**Crystals of space group P4mm that contain bismuth: calculated lattice parameter a and density**

This table summarises the lattice parameter a and density of 6 crystals of space group P4mm that contain bismuth. Each value comes from an r2SCAN calculation run in GPAW 26.7.0.

| crystal | a (Å) | density (g/cm³) |
|---|---|---|
| Ru4BiP | 3.8684 | 11.177 |
| NaTi2BiO6 | 5.3813 | 5.574 |
| Ca4AlBi | 4.8392 | 3.306 |
| Ba2VBiN4 | 4.0794 | 6.760 |
| LiBiSe2 | 4.1203 | 6.117 |
| Ca4SnBi | 4.8840 | 4.047 |

At 5.3813 Å, the lattice parameter a of NaTi2BiO6 is the largest in the set. At the other end, Ru4BiP has a lattice parameter a of 3.8684 Å. On the whole, the lattice parameter a tends to fall as the density rises. NaTi2BiO6 and Ca4AlBi go against this tendency. NaTi2BiO6 has the higher density (5.574 g/cm³ against 3.306 g/cm³), yet its lattice parameter a is larger (5.3813 Å against 4.8392 Å).